Band gaps calculated for crystals with the zinc-blende structure

The following table gives the band gaps of 8 crystals with the zinc-blende structure, as calculated in Elk with LDA. The crystal structures had been relaxed with PBEsol before these calculations were run. The mean atomic mass column follows from the chemical formula and does not depend on the calculations.

| crystal | mean atomic mass (u) | band gap (eV) |
|---|---|---|
| ZnO | 40.69 | 0.64 |
| ZnS | 48.72 | 1.98 |
| InN | 64.41 | 0.00 |
| SiSn | 73.40 | 0.40 |
| InAs | 94.87 | 0.00 |
| CdSe | 95.69 | 0.32 |
| GePb | 139.91 | 0.00 |
| HgTe | 164.09 | 0.00 |

The mean atomic mass and the band gap mostly move in opposite directions. A crystal with a higher mean atomic mass usually has a smaller band gap. Compare CdSe and InN: the mean atomic mass is higher for CdSe (95.69 u as opposed to 64.41 u), yet the band gap of CdSe is larger, at 0.32 eV against 0.00 eV.